Calculated outward shift of the neighbours, maximum shift of a host atom and defect formation energy of point defects in crystals that contain arsenic

The table lists the outward shift of the neighbours, maximum shift of a host atom and defect formation energy of 12 point defects in crystals that contain arsenic. All values were calculated with PBE in VASP.

```
crystal      crystal structure                                                      defect  mean outward shift of neighbours (Å)  max. shift of a host atom (Å)  defect formation energy (eV)
Al2In2Sb3As               Pmm2           As-on-Sb antisite (site 1 of 2), cell of 32 atoms                                -0.141                          0.163                        -0.357
AlGa5As5P                   Pm           Al-on-Ga antisite (site 2 of 5), cell of 24 atoms                                -0.007                          0.008                        -0.306
GaIn4AsP4                  R3m            As-on-P antisite (site 1 of 4), cell of 30 atoms                                 0.065                          0.077                         0.056
ZnGeAsN                   P3m1                         As-on-Ge antisite, cell of 36 atoms                                 0.085                          0.085                         1.288
AlGa2Sb2As                Imm2          As-on-Ga antisite (next to 4 Sb), cell of 30 atoms                                 0.111                          0.126                         1.385
NaCuAs                P6_3/mmc                                As vacancy, cell of 23 atoms                                 0.351                          0.351                         1.529
Ga4SbAs3                 P-43m                         Ga-on-As antisite, cell of 32 atoms                                -0.013                          0.108                         1.610
AlGaSbAs                   R3m                                Ga vacancy, cell of 27 atoms                                -0.350                          0.421                         1.975
Al2AsP                   P-4m2                         As-on-Al antisite, cell of 32 atoms                                 0.139                          0.180                         2.400
Al2In3As3P2                R3m  In-on-P antisite (next to 1 Al and 3 In), cell of 30 atoms                                 0.192                          0.333                         2.883
Ga6AsP5                   Pmm2                   P vacancy (site 1 of 3), cell of 23 atoms                                -0.160                          0.627                         3.120
AlAs                  wurtzite                                As vacancy, cell of 35 atoms                                -0.248                          0.367                         3.822
```

Crystals with a larger maximum shift of a host atom mostly have a higher defect formation energy as well. This is a tendency, not a strict rule. The As-on-Sb antisite in Al2In2Sb3As and the As-on-Ge antisite in ZnGeAsN do not fit the tendency. The As-on-Sb antisite in Al2In2Sb3As has a larger maximum shift of a host atom (0.163 Å, against 0.085 Å for the As-on-Ge antisite in ZnGeAsN). Its defect formation energy is lower all the same (-0.357 eV, against 1.288 eV).

The defect energies use the pure elements as the source and sink of atoms. The defects themselves are neutral.